The table below lists the mean nearest-neighbour distance, formation energy, minimum optical phonon frequency and maximum zone-centre phonon frequency without LO shift of 6 crystals that contain oxygen, calculated with SevenNet-l3i5 in SevenNet 0.13.0.

```json
[
  {"crystal": "Sc2NbPbO6 (R32)", "mean nearest-neighbour distance (Å)": 2.025, "formation energy (eV/atom)": -2.509, "min. optical phonon at Γ (cm⁻¹)": -223, "max. phonon at Γ, no LO shift (cm⁻¹)": 655},
  {"crystal": "MgTeH2O5 (C2/c)", "mean nearest-neighbour distance (Å)": 1.572, "formation energy (eV/atom)": -1.333, "min. optical phonon at Γ (cm⁻¹)": 55, "max. phonon at Γ, no LO shift (cm⁻¹)": 3157},
  {"crystal": "NbBiH2O6 (R-3)", "mean nearest-neighbour distance (Å)": 1.584, "formation energy (eV/atom)": -1.179, "min. optical phonon at Γ (cm⁻¹)": -1503, "max. phonon at Γ, no LO shift (cm⁻¹)": 1275},
  {"crystal": "Sc2ZrPbO6 (I-42m)", "mean nearest-neighbour distance (Å)": 2.158, "formation energy (eV/atom)": -2.783, "min. optical phonon at Γ (cm⁻¹)": -247, "max. phonon at Γ, no LO shift (cm⁻¹)": 708},
  {"crystal": "GaInO3 (R3c)", "mean nearest-neighbour distance (Å)": 1.999, "formation energy (eV/atom)": -1.667, "min. optical phonon at Γ (cm⁻¹)": 128, "max. phonon at Γ, no LO shift (cm⁻¹)": 604},
  {"crystal": "Y4AsClO4 (C2/m)", "mean nearest-neighbour distance (Å)": 2.383, "formation energy (eV/atom)": -2.949, "min. optical phonon at Γ (cm⁻¹)": 46, "max. phonon at Γ, no LO shift (cm⁻¹)": 518}
]
```

Of all entries, NbBiH2O6 has the highest formation energy, at −1.179 eV/atom, while Y4AsClO4 has the lowest formation energy, at −2.949 eV/atom. A higher formation energy mostly goes together with a smaller mean nearest-neighbour distance in this table. Exceptions exist, such as NbBiH2O6 compared with MgTeH2O5. The formation energy of NbBiH2O6 (−1.179 eV/atom) is higher than that of MgTeH2O5 (−1.333 eV/atom), but its mean nearest-neighbour distance (1.584 Å) is larger than 1.572 Å. For the phonon frequencies in the table, the convention is followed that imaginary values are given as negative. An imaginary frequency shows that this form of the structure is not stable.